Crystals of space group P1: density, mean nearest-neighbour distance and formation energy

For 15 crystals of space group P1, the density, mean nearest-neighbour distance and formation energy were calculated with rev-vdW-DF2 using VASP 6.6.1, and the results are collected in the table below. The mean atomic mass requires no calculation. It is obtained from the formula of each crystal.

| crystal | density (g/cm³) | mean nearest-neighbour distance (Å) | mean atomic mass (u) | formation energy (eV/atom) |
|---|---|---|---|---|
| Sn3Sb6Te7Se5 | 6.2 | 2.97 | 113 | -0.23 |
| BiSb5Te3Se4S2 | 6.1 | 2.82 | 105 | -0.22 |
| Sn8Se7S | 5.9 | 2.74 | 96 | -0.49 |
| TaNbS4 | 5.8 | 2.47 | 67 | -1.21 |
| Sn8Se5S3 | 5.7 | 2.70 | 90 | -0.51 |
| Ge4Sn4Se7S | 5.6 | 2.62 | 84 | -0.37 |
| BiSbS4 | 5.4 | 2.42 | 76 | -0.38 |
| AlIn3Se4 | 5.0 | 2.55 | 86 | -0.55 |
| Re2Se4Cl5 | 4.9 | 2.27 | 79 | -0.37 |
| Ge4Sn4SeS7 | 4.8 | 2.52 | 67 | -0.48 |
| Si2Sb2Te3S3 | 4.6 | 2.40 | 78 | -0.28 |
| GeSn3Se4S4 | 4.2 | 2.41 | 73 | -0.32 |
| GeSnSe2S2 | 4.2 | 2.34 | 69 | -0.31 |
| P8TeSe11 | 4.1 | 2.34 | 62 | -0.01 |
| Ge3SnSe4S4 | 4.0 | 2.32 | 65 | -0.31 |

Of the crystals in the table, Sn3Sb6Te7Se5 has the largest mean nearest-neighbour distance (2.97 Å) and Re2Se4Cl5 the smallest (2.27 Å). As a general tendency, rather than a rule, the crystals with a larger mean nearest-neighbour distance are also those with a higher density. The tendency does not hold for GeSn3Se4S4 and Re2Se4Cl5. The mean nearest-neighbour distance is 2.41 Å for GeSn3Se4S4 and 2.27 Å for Re2Se4Cl5, but the density of GeSn3Se4S4, 4.2 g/cm³, is lower than the 4.9 g/cm³ of Re2Se4Cl5.